This table holds calculated effective electron mass and band gap for 8 crystals of space group Pm. The calculations were done in SIESTA at the PBE level. The calculations used structures that had first been relaxed with PBEsol. The mean atomic mass column needs no calculation, since it follows from the formula alone.

\begin{tabular}{lrrr}
\hline
crystal & electron mass (mₑ) & mean atomic mass (u) & band gap (eV) \\
\hline
HfSiGeN4 & 0.52 & 47.9 & 2.208 \\
GeSn5N8 & 0.12 & 55.6 & 0.307 \\
AlIn3O6 & 0.16 & 46.7 & 0.663 \\
Mg3Cd5O8 & 0.17 & 47.7 & 0.643 \\
TiSiGeN4 & 1.36 & 29.2 & 1.865 \\
ZrSiGeN4 & 0.63 & 35.4 & 2.074 \\
SiGeSnN4 & 0.28 & 39.4 & 1.626 \\
La4HN3F2 & 1.09 & 63.7 & 1.409 \\
\hline
\end{tabular}

Crystals with a larger effective electron mass mostly have a larger band gap as well. One exception is TiSiGeN4. Its effective electron mass is larger than that of HfSiGeN4 (1.36 mₑ against 0.52 mₑ), and still its band gap, at 1.865 eV, is smaller than that of HfSiGeN4, at 2.208 eV.